Listed below are 10 crystals that contain silicon with their density and volume per atom, as obtained from PBE calculations in VASP 6.6.1. Mean atomic masses are taken from the formulas, not from the calculations.

| crystal | structure | mean atomic mass (u) | density (g/cm³) | volume per atom (Å³) |
|---|---|---|---|---|
| Ni3PtSi4 | Pm | 60.4 | 7.70 | 13.0 |
| FePdSi2 | P2_1 | 54.6 | 7.24 | 12.5 |
| SrZrNi4Si4 | P4mm | 52.6 | 5.76 | 15.2 |
| SiGe3O8 | Pmm2 | 31.2 | 5.56 | 9.3 |
| ZrTi2MoSi4 | Pm | 49.4 | 5.33 | 15.4 |
| Si2Sn | P6/mmm | 58.3 | 4.74 | 20.4 |
| Si4SnC5 | Cm | 29.1 | 4.20 | 11.5 |
| Hf4SiGe3O16 | P-43m | 50.7 | 3.36 | 25.1 |
| Si2GeSnSe8 | P3 | 73.3 | 3.16 | 38.5 |
| Si3Ge | P2_1/m | 39.2 | 3.08 | 21.1 |

- A larger volume per atom mostly goes with a lower density in this set.
- The tendency does not hold in every case. Compare Ni3PtSi4 and SiGe3O8: the former has the larger volume per atom (13.0 Å³ against 9.3 Å³), but its density is higher (7.70 g/cm³ against 5.56 g/cm³).
- The higher density of Ni3PtSi4, despite its larger volume per atom, follows from its heavier atoms. The mean atomic mass is 60.4 u, compared with 31.2 u for SiGe3O8.
- Mean volume per atom: 23.5 Å³ for the 4 crystals that contain germanium, 14.7 Å³ for the rest.
- The largest volume per atom in the table belongs to Si2GeSnSe8 (38.5 Å³), the smallest volume per atom to SiGe3O8 (9.3 Å³).

The densities given here are likely slightly low, since PBE usually gives slightly larger volumes than measured.